Using the unnamed code, r2SCAN+D3(BJ)+SOC calculations were carried out for 11 crystals that contain zirconium. The table holds their calculated mean nearest-neighbour distance and density.

```json
[
  {"crystal": "ZrNb2CN2", "structure": "I4/mmm", "mean nearest-neighbour distance (Å)": 2.1956, "density (g/cm³)": 7.8},
  {"crystal": "ZrMoN2", "structure": "P-6m2", "mean nearest-neighbour distance (Å)": 2.1821, "density (g/cm³)": 8.2},
  {"crystal": "Zr3Ti3SiGe2", "structure": "P-62m", "mean nearest-neighbour distance (Å)": 2.6682, "density (g/cm³)": 6.2},
  {"crystal": "LaZrN2", "structure": "R-3m", "mean nearest-neighbour distance (Å)": 2.3685, "density (g/cm³)": 7.4},
  {"crystal": "ZrHfTi2N4", "structure": "Pmm2", "mean nearest-neighbour distance (Å)": 2.1731, "density (g/cm³)": 8.3},
  {"crystal": "ZrHfO4", "structure": "P-4m2", "mean nearest-neighbour distance (Å)": 2.0649, "density (g/cm³)": 8.3},
  {"crystal": "LuZrN2", "structure": "R-3m", "mean nearest-neighbour distance (Å)": 2.3015, "density (g/cm³)": 9.9},
  {"crystal": "ZrHfS4", "structure": "P-4m2", "mean nearest-neighbour distance (Å)": 2.5244, "density (g/cm³)": 5.4},
  {"crystal": "Zr2C", "structure": "R-3m", "mean nearest-neighbour distance (Å)": 2.2925, "density (g/cm³)": 6.3},
  {"crystal": "YZrN2", "structure": "R-3m", "mean nearest-neighbour distance (Å)": 2.3239, "density (g/cm³)": 6.6},
  {"crystal": "ZrHfSe4", "structure": "P-4m2", "mean nearest-neighbour distance (Å)": 2.6583, "density (g/cm³)": 6.9}
]
```

The density was highest for LuZrN2, with 9.9 g/cm³, and lowest for ZrHfS4, with 5.4 g/cm³. In general, the density was lower where the mean nearest-neighbour distance was larger. Against this, LaZrN2 had a larger mean nearest-neighbour distance than Zr2C (2.3685 Å and 2.2925 Å), while its density was higher (7.4 g/cm³ and 6.3 g/cm³). Down one group of the periodic table, the density changed without a steady trend: ZrHfO4 8.3 g/cm³, ZrHfS4 5.4 g/cm³, ZrHfSe4 6.9 g/cm³.

Calculations of this kind left open whether all these crystals can be made. Several of them are known only as computed structures.